## Computed mean nearest-neighbour distance, surface energy and work function across films with (110) faces

The table below lists the mean nearest-neighbour distance, surface energy and work function of 11 films with (110) faces. I calculate all values with PBEsol in VASP 6.6.1.

```
crystal         crystal structure    film  mean nearest-neighbour distance (Å)  surface energy (J/m²)  work function (eV)
SnSe(110)               rock salt  14.9 Å                               2.8646                    0.4               4.143
Pd(110)                       fcc   9.6 Å                               2.6752                    2.0               5.002
CoSi2(110)               fluorite   9.4 Å                               2.2867                    2.0               4.965
MnAlCdCu(110)                P4mm   6.0 Å                               2.5644                    1.5               4.433
NbCoPb(110)          half-Heusler   6.3 Å                               2.5075                    2.0               4.330
Fe3CoNiPt(110)               P4mm   5.6 Å                               2.4256                    2.5               4.955
In(110)                       bcc   7.9 Å                               3.2201                    0.4               4.033
MoB(110)                 I4_1/amd   4.4 Å                               2.0191                    3.0               4.821
Al(110)                       fcc   9.9 Å                               2.7830                    1.2               4.010
InP(110)                rock salt   3.9 Å                               2.5293                    0.6               4.680
AlPt(110)               CsCl type   8.7 Å                               2.5726                    1.2               4.805
```

Crystals with a larger mean nearest-neighbour distance mostly have a lower surface energy, though not without exception. Pd(110) and InP(110) go against this: Pd(110) has the larger mean nearest-neighbour distance (2.6752 Å against 2.5293 Å), yet its surface energy is higher, 2.0 J/m² against 0.6 J/m². Nearly the same mean nearest-neighbour distance, 2.5075 Å for NbCoPb(110) and 2.5293 Å for InP(110), comes here with clearly different values of surface energy: 2.0 J/m² and 0.6 J/m².